Calculated bulk modulus, elastic constant C13 and density of crystals of space group P-3m1

The table below lists the bulk modulus, elastic constant C13 and density of 13 crystals of space group P-3m1, all calculated with r2SCAN in the unnamed plane-wave code.

| crystal | bulk modulus (GPa) | C13 (GPa) | density (g/cm³) |
|---|---|---|---|
| Nb4Si2CN | 217.82 | 184.54 | 6.8 |
| SnPb2S3 | 57.66 | 43.85 | 6.7 |
| TiNbN2 | 310.79 | 143.11 | 6.9 |
| Gd2O3 | 145.23 | 98.86 | 8.5 |
| K3NaTe2O8 | 31.29 | 11.77 | 3.6 |
| Nb2Mo | 200.79 | 178.53 | 9.1 |
| Y2InN3 | 172.37 | 88.57 | 6.6 |
| TaMo2C2N | 335.24 | 239.23 | 10.8 |
| Eu3Te2S | 40.36 | 27.02 | 6.5 |
| Nb4Al2CN | 197.09 | 130.26 | 6.6 |
| Pb3SeS2 | 55.62 | 42.42 | 7.7 |
| Ta2NbGe3 | 158.37 | 132.09 | 10.4 |
| AgPdSn2 | 84.68 | 62.68 | 8.7 |

There is a tendency, rather than a strict rule, for a higher elastic constant C13 to accompany a higher bulk modulus. Compare Nb4Si2CN with TiNbN2. The elastic constant C13 is 184.54 GPa for Nb4Si2CN and 143.11 GPa for TiNbN2, so Nb4Si2CN has the higher elastic constant C13, but its bulk modulus is lower: 217.82 GPa against 310.79 GPa. Averaged over the 5 crystals that contain nitrogen, the bulk modulus is 246.66 GPa. For the remaining crystals it is 96.75 GPa. The bulk modulus ranges from 31.29 GPa for K3NaTe2O8 up to 335.24 GPa for TaMo2C2N.